### Computed Poisson's ratio, Debye temperature, elastic constant C11 and elastic constant C33 for a set of crystals of space group I4/mmm that contain iron

Listed below are 10 crystals of space group I4/mmm that contain iron with their Poisson's ratio, Debye temperature, elastic constant C11 and elastic constant C33. All values were computed with MACE-MPA-0 using MACE.

```
crystal      Poisson's ratio  elastic Debye temperature (K)  C11 (GPa)  C33 (GPa)
Al2Fe                 0.2190                          634.0      218.6     208.36
ThAl8Fe4              0.2368                          484.1      251.6     276.10
Mn5Fe3                0.2536                          489.5      304.4     264.92
Sc2Al4FeGe2           0.2591                          463.3      180.4     172.07
Fe4Ni4Ir              0.3160                          399.9      304.0     241.12
Fe2Pd                 0.3425                          333.6      240.3     183.21
Fe2Co6NiSi3           0.3593                          463.2      387.0     266.51
V7Fe                  0.3642                          449.1      303.8     328.90
Fe12PdPt3             0.3735                          288.4      254.7     183.36
Sc2FeGe2Sn4           0.4473                          127.9       79.6     135.14
```

Crystals with a higher elastic constant C33 tend to have a higher elastic constant C11. An exception is ThAl8Fe4: its elastic constant C33 is higher than that of Fe4Ni4Ir (276.10 GPa against 241.12 GPa), yet its elastic constant C11 is lower (251.6 GPa against 304.0 GPa).